Here we have 9 crystals of space group P-4m2. Their volume per atom and band gap were computed with PBE, using the unnamed code.

```
crystal,volume per atom (Å³),band gap (eV)
Si2GeSn,24.88,0.1
B3N,6.73,0.0
Cs3Au2As2,55.31,0.0
Mg3CdS4,23.81,2.5
InReSb2Te,28.38,0.0
Mg3CdTe4,34.91,1.8
Si3GeO8,18.24,4.6
Mg3CdSe4,27.62,1.9
AgRuS2,20.93,0.0
```

There is no obvious pattern linking the volume per atom to the band gap in these results. Look at Mg3CdS4 2.5 eV, Mg3CdSe4 1.9 eV, Mg3CdTe4 1.8 eV: a single element moves down its group, and the band gap goes down every time.

Measured band gaps are usually larger than those from PBE.